## On the transverse speed of sound and lattice parameter c of crystals of space group Cmmm that contain platinum

We calculated the transverse speed of sound and lattice parameter c of 6 crystals of space group Cmmm that contain platinum with PBEsol in VASP. The table reports the results.

```
crystal    transverse speed of sound (km/s)  c (Å)
K2PtI2Br2                             1.156  4.502
Al3Pt5                                2.334  3.945
TiPt2                                 2.554  3.863
HgPt3O6                               2.379  3.160
Al3PtRu2                              3.523  3.058
Al4Ni3Pt                              2.951  2.945
```

The transverse speed of sound is highest for Al3PtRu2 (3.523 km/s). It is lowest for K2PtI2Br2 (1.156 km/s). Where the lattice parameter c is larger, the transverse speed of sound is usually lower. The tendency does not hold for TiPt2 and HgPt3O6. Although the lattice parameter c is larger for TiPt2, at 3.863 Å compared with 3.160 Å, its transverse speed of sound of 2.554 km/s is higher than the 2.379 km/s of HgPt3O6. Averaged over the 3 crystals that contain aluminium, the transverse speed of sound is 2.936 km/s. For the remaining crystals the mean is 2.030 km/s.